I ran PBEsol calculations in VASP on 11 point defects in crystals that contain palladium to get their density of states near the Fermi level and distance to the site's neighbours. The table gives the results.

```
crystal     crystal structure                      defect  DOS within 0.4 eV of the Fermi level (states/eV per atom)  mean distance to neighbours (Å)
Ni2Pd4Ge3                Amm2                    6.25% Li                                                      0.252                           2.5187
Al2Pd            antifluorite                    12.5% Pt                                                      0.393                           2.5485
NiPd                  WC type  Co-doped, cell of 36 atoms                                                      1.609                           2.6099
FeCo3Pd2                 P3m1                      25% Cu                                                      1.062                           2.6186
Fe6CoNi2Pd               P4mm                    8.33% Ga                                                      0.908                           2.6594
PdSe2                    Pa-3  Ag-doped, cell of 24 atoms                                                      0.549                           2.7003
Pd                        fcc  Cu-doped, cell of 27 atoms                                                      1.668                           2.7067
PdPtTe2                  Pmmm                    12.5% Ag                                                      0.244                           2.7127
Ti3PdSi4                   Pm                    6.25% Bi                                                      0.528                           2.8294
AgAu2Pd                  P2/m                      25% Mg                                                      0.272                           2.8358
PdTe                NiAs type  Au-doped, cell of 32 atoms                                                      0.497                           2.8470
```

Of all entries, Cu-doped Pd comes out with the highest density of states near the Fermi level (1.668 states/eV per atom), while PdPtTe2 with 12.5% Ag has the lowest (0.244 states/eV per atom). The density of states near the Fermi level and the distance to the site's neighbours appear unrelated here.